## Computed values: density and volume per atom of crystals that contain indium

Calculations with PET-MAD-S 1.6+D3(BJ) in UPET 0.3.1 gave the density and volume per atom of 16 crystals that contain indium. These values are collected in the table. The mean atomic mass is not a calculated result. It follows from the formula. Whether all of these crystals can be made is not shown by such calculations. Some have never been more than hypothetical.

```
crystal      structure  density (g/cm³)  volume per atom (Å³)  mean atomic mass (u)
AlIn2Sb2As        P3m1            5.235                 30.40                 95.84
Al2InSb3          P3m1            4.807                 30.75                 89.01
AlIn3As4            Cm            5.253                 26.52                 83.89
AlIn2As3          P3m1            5.102                 26.11                 80.23
GaIn2As2N        I-4m2            5.966                 21.49                 77.20
InS               R-3m            4.629                 26.34                 73.44
InS               C2/m            5.326                 22.90                 73.44
Al2Ga2InAs5         Cm            4.824                 23.51                 68.28
GaInS2           P-6m2            4.335                 23.81                 62.17
GaIn3N4             Cm            6.815                 14.32                 58.78
Li2InBiS4         C2/m            4.931                 19.61                 58.24
Y2InN3           P-3m1            6.728                 13.77                 55.78
AlGa2InP4           Cm            3.943                 21.33                 50.64
YAlGa3In3N8         Pm            6.034                 13.44                 48.85
Sc3AlInN5           Cm            5.291                 10.88                 34.67
AlInB6P4N4          Pm            3.025                 13.26                 24.16
```

In volume per atom, Al2InSb3 leads the table with 30.75 Å³. Sc3AlInN5 comes last with 10.88 Å³. Where the volume per atom is larger, the mean atomic mass is mostly higher too. Check GaInS2 and GaIn2As2N for yourself. GaInS2 has the larger volume per atom (23.81 Å³, against 21.49 Å³ for GaIn2As2N), yet its mean atomic mass (62.17 u) is lower than that of GaIn2As2N (77.20 u). The crystals that contain nitrogen number 6. They have a mean volume per atom of 14.53 Å³. For the rest it is 25.13 Å³.